Maximum atomic spin moment and gap between filled and empty levels of point defects in crystals that contain niobium

This table gathers calculated maximum atomic spin moment and gap between filled and empty levels for 8 point defects in crystals that contain niobium. The calculations were done in the unnamed code with HSE06. The crystal structures had been relaxed with PBEsol before these calculations.

```
crystal    crystal structure                                             defect  max. spin moment of an atom (μB)  gap between filled and empty levels (eV)
Li2TaNbO6                 R3                         Ti-doped, cell of 40 atoms                              0.13                                       0.0
Lu2NbVO8                 I-4                         Ti-doped, cell of 24 atoms                              0.38                                       0.0
NbAlO4                  Pnc2                         Zn-doped, cell of 24 atoms                              0.42                                       1.1
KLi4NbO5                 P-1                         Mo-doped, cell of 44 atoms                              0.45                                       2.3
Ba2LaNbO6               I4/m                       La vacancy, cell of 39 atoms                              0.56                                       0.4
MgTaNbO6             P-42_1m                Mg-on-Ta antisite, cell of 36 atoms                              0.64                                       0.3
Nb2O5                      –  Nb vacancy (5-fold site), sheet, cell of 27 atoms                              0.69                                       0.7
K2NbSbO6                Pmm2                       Sb vacancy, cell of 39 atoms                              0.75                                       0.0
```

For these crystals, the gap between filled and empty levels and the maximum atomic spin moment seem to vary independently of each other. The largest maximum atomic spin moment belongs to the Sb vacancy in K2NbSbO6 (0.75 μB). The smallest maximum atomic spin moment belongs to Ti-doped Li2TaNbO6 (0.13 μB).